Here are 14 films with (100) faces, and for each one we've got the density of states near the Fermi level and work function, computed with rev-vdW-DF2 using CP2K 2026.2. For the structures, we started from ones relaxed with PBEsol.

| crystal | crystal structure | film | DOS within 0.2 eV of the Fermi level (states/eV per atom) | work function (eV) |
|---|---|---|---|---|
| WMo(100) | Cmmm | 6.3 Å | 1.28 | 4.225 |
| Hf3Ge2(100) | P4/mbm | 14.2 Å | 0.80 | 4.088 |
| TiNbSi4(100) | Amm2 | 5.3 Å | 0.68 | 4.801 |
| WMoN2(100) | Imm2 | 4.3 Å | 0.66 | 4.533 |
| TiO(100) | C2/m | 5.3 Å | 0.66 | 3.000 |
| IrSi(100) | Pnma | 11.1 Å | 0.61 | 5.223 |
| Al3Ni2Pt(100) | Cmmm | 4.1 Å | 0.60 | 5.060 |
| PdSi(100) | Pnma | 5.5 Å | 0.52 | 5.135 |
| BaCu2As2(100) | I4/mmm | 4.2 Å | 0.48 | 3.327 |
| Ge2SnPb2C(100) | I-4m2 | 6.2 Å | 0.44 | 3.966 |
| AlSb(100) | I-4m2 | 16.3 Å | 0.39 | 4.239 |
| W2MoSi6(100) | C2/m | 11.8 Å | 0.33 | 4.987 |
| Ti2BC(100) | P2_1/m | 13.1 Å | 0.30 | 3.468 |
| PtSi(100) | Pnma | 11.2 Å | 0.28 | 5.189 |

- There's no obvious trend connecting density of states near the Fermi level with work function in these data.
- If you split off the 5 crystals that contain silicon, their average work function is 5.067 eV, compared with 3.990 eV for the others.
- The largest work function in the table belongs to IrSi(100), at 5.223 eV, and the smallest to TiO(100), at 3.000 eV.